# Crystals of space group I-4: minimum direct gaps

We calculated the minimum direct gaps of 10 crystals of space group I-4. The method was HSE06@PBE, and the program was GPAW. Before these calculations, all structures had been relaxed with r2SCAN. The mean atomic mass in the table comes from the formula alone. No calculation was needed for it.

| crystal | minimum direct gap (eV) | mean atomic mass (u) |
|---|---|---|
| LaHf2TaO8 | 5.88 | 67.07 |
| Ba2WTeO8 | 5.00 | 59.51 |
| BeTeO4 | 4.94 | 33.43 |
| Sr2WTeO8 | 4.90 | 51.22 |
| Ca2WTeO8 | 4.84 | 43.30 |
| Al2CdSe4 | 2.96 | 68.89 |
| ZnGa2Se4 | 2.40 | 74.39 |
| ZrSnSe4 | 2.08 | 87.64 |
| AlInCdTe4 | 2.00 | 109.23 |
| Cd4HgTe5 | 1.03 | 128.82 |

Crystals with a larger minimum direct gap tend to have a lower mean atomic mass. The trend is not strict. Compare LaHf2TaO8 with Ca2WTeO8. The minimum direct gap is 5.88 eV for LaHf2TaO8 and 4.84 eV for Ca2WTeO8. The mean atomic mass, however, is 67.07 u for LaHf2TaO8 and 43.30 u for Ca2WTeO8, so that of LaHf2TaO8 is higher.

Of the crystals listed, 5 contain oxygen. These have a mean minimum direct gap of 5.11 eV, compared with 2.09 eV for the remainder. Of all crystals listed, LaHf2TaO8 has the largest minimum direct gap (5.88 eV). Cd4HgTe5 has the smallest minimum direct gap (1.03 eV).